Below are 8 films with (10-10) faces with their mean nearest-neighbour distance and surface energy. All values were calculated with SevenNet-0 using SevenNet 0.13.0.

| crystal | crystal structure | film | mean nearest-neighbour distance (Å) | surface energy (J/m²) |
|---|---|---|---|---|
| MgTe(10-10) | wurtzite | 11.9 Å | 2.764 | 0.28 |
| MgAl(10-10) | R-3m | 3.5 Å | 2.853 | 0.82 |
| Ta2C(10-10) | CdI2 type | 13.4 Å | 2.169 | 3.13 |
| WB3(10-10) | R-3m | 7.5 Å | 1.851 | 2.88 |
| ZrTi2N3(10-10) | P-3m1 | 5.4 Å | 1.990 | 2.23 |
| Zn2SeS(10-10) | P6_3mc | 6.8 Å | 2.312 | 0.38 |
| InSb(10-10) | wurtzite | 8.0 Å | 2.827 | 0.29 |
| CoCu(10-10) | NiAs type | 4.3 Å | 2.398 | 1.68 |

Among these, Ta2C(10-10) has the highest surface energy (3.13 J/m²) and MgTe(10-10) has the lowest surface energy (0.28 J/m²). On the whole, a higher surface energy goes along with a smaller mean nearest-neighbour distance in this table. MgAl(10-10) doesn't follow this tendency: its surface energy is higher than that of MgTe(10-10) (0.82 J/m² against 0.28 J/m²), yet its mean nearest-neighbour distance is larger (2.853 Å against 2.764 Å).